# Results for crystals of space group P-4m2 that contain gallium: elastic constant C44 and elastic constant C12

In this table you will find 14 crystals of space group P-4m2 that contain gallium. I computed their elastic constant C44 and elastic constant C12 with PET-OMAD-S, running UPET 0.3.1.

| crystal | C44 (GPa) | C12 (GPa) |
|---|---|---|
| GaAlSb2 | 36.34 | 17.86 |
| Ga3InAs4 | 41.74 | 25.24 |
| Ga2SbAs | 43.41 | 19.75 |
| Ga2SbP | 43.67 | 21.92 |
| GaIn3P4 | 44.26 | 32.07 |
| GaAlAs2 | 48.09 | 24.98 |
| Ga3InP4 | 49.70 | 30.98 |
| YTaGa3Ag3 | 54.65 | 69.78 |
| GaAlP2 | 56.87 | 32.85 |
| AlGa3P4 | 57.18 | 31.33 |
| Zr2Al3Ga3 | 60.44 | 66.89 |
| Ga2PN | 79.04 | 37.71 |
| GaInN2 | 95.10 | 61.03 |
| Al2Ga3InN6 | 119.61 | 61.03 |

If I compare two crystals from the table, the one with the higher elastic constant C12 more often than not has the higher elastic constant C44. Not every pair fits. For YTaGa3Ag3 and Ga2PN the elastic constant C12 is 69.78 GPa and 37.71 GPa, the elastic constant C44 54.65 GPa and 79.04 GPa, so YTaGa3Ag3 has the lower elastic constant C44 in spite of its higher elastic constant C12. Splitting the table into the 3 crystals that contain nitrogen and the rest, I find mean values of elastic constant C44 of 97.92 GPa and 48.76 GPa.